### Calculated distance to the site's neighbours and substitution energy of tungsten-doped crystals

The table lists the calculated distance to the site's neighbours and substitution energy of 17 tungsten-doped crystals. All values were obtained with PET-MAD-S 1.6 in UPET.

| crystal | crystal structure | defect | mean distance to neighbours (Å) | substitution energy (eV) |
|---|---|---|---|---|
| ReO3 | ReO3 type | W-doped, cell of 32 atoms | 1.890 | -2.0 |
| TaNbO5 | Pm | W-doped, cell of 28 atoms | 1.936 | 2.1 |
| KNbO3 | R3m | W-doped, cell of 35 atoms | 1.938 | 2.2 |
| InN | rock salt | W-doped, cell of 32 atoms | 2.127 | 0.4 |
| HfTiN2 | P-6m2 | W-doped, cell of 36 atoms | 2.153 | 2.9 |
| Ta2C | CdI2 type | W-doped, cell of 27 atoms | 2.161 | 1.0 |
| TaNbC2 | R-3m | W-doped, cell of 28 atoms | 2.206 | 1.8 |
| Zr3HfN4 | R-3m | W-doped, cell of 32 atoms | 2.240 | 4.6 |
| Cu3AsSe4 | I-42m | W-doped, cell of 32 atoms | 2.370 | -0.2 |
| Hf3P2 | Pnma | W-doped, cell of 40 atoms | 2.580 | 2.0 |
| NbAs | WC type | W-doped, cell of 36 atoms | 2.591 | 1.7 |
| Zr2HfTiSi4 | Pm | W-doped, cell of 32 atoms | 2.649 | 2.1 |
| TiSi2 | Cmcm | W-doped, cell of 30 atoms | 2.659 | 1.5 |
| VIr3 | Cu3Au type | W-doped, cell of 32 atoms | 2.717 | 0.7 |
| Ti6Ga2C | P4/mmm | W-doped, cell of 36 atoms | 2.821 | 0.7 |
| ZrHf5 | P-6m2 | W-doped, cell of 24 atoms | 3.125 | 1.4 |
| NaGa4 | I4/mmm | W-doped, cell of 25 atoms | 3.381 | 3.9 |

The highest substitution energy in the table is found for W-doped Zr3HfN4, at 4.6 eV, and the lowest for W-doped ReO3, at -2.0 eV. The substitution energy does not follow the distance to the site's neighbours in any clear way for these crystals. For W-doped TaNbC2 and W-doped Zr3HfN4, nearly identical distances to the site's neighbours (2.206 Å vs 2.240 Å) are accompanied by distinctly different substitution energies (1.8 eV vs 4.6 eV).